For 6 point defects in crystals that contain molybdenum we have calculated the outward shift of the neighbours and maximum gap near the Fermi level with GFN1-xTB, and the runs were done in tblite. The results are tabulated below.

| crystal | crystal structure | defect | mean outward shift of neighbours (Å) | max. gap near the Fermi level (eV) |
|---|---|---|---|---|
| W3MoS8 | Imm2 | S vacancy (site 2 of 4), cell of 23 atoms | −0.060 | 0.28 |
| WMoS4 | P-3m1 | S-on-Mo antisite, cell of 48 atoms | −0.039 | 0.35 |
| WMoSe2S2 | P-6m2 | Se vacancy, cell of 23 atoms | −0.125 | 0.46 |
| W2Mo2Se3S5 | Pm | Se-on-Mo antisite (next to 5 S and 1 Se), cell of 24 atoms | −0.006 | 0.62 |
| WMoSe3S | P3m1 | Mo-on-W antisite, cell of 24 atoms | 0.029 | 0.92 |
| WMoSe4 | P-6m2 | Mo-on-W antisite, +3% biaxial strain in the (0001) plane, cell of 24 atoms | 0.033 | 0.94 |

The largest maximum gap near the Fermi level in the table belongs to the Mo-on-W antisite in WMoSe4 (0.94 eV), and the smallest to the S vacancy in W3MoS8 (0.28 eV). There is a general tendency in the table for a larger outward shift of the neighbours to go with a larger maximum gap near the Fermi level, although it does not hold for every pair. Compare the S vacancy in W3MoS8 and the Se vacancy in WMoSe2S2. Although the S vacancy in W3MoS8 has the larger outward shift of the neighbours (−0.060 Å, with −0.125 Å for the Se vacancy in WMoSe2S2), its maximum gap near the Fermi level is smaller, at 0.28 eV against 0.46 eV.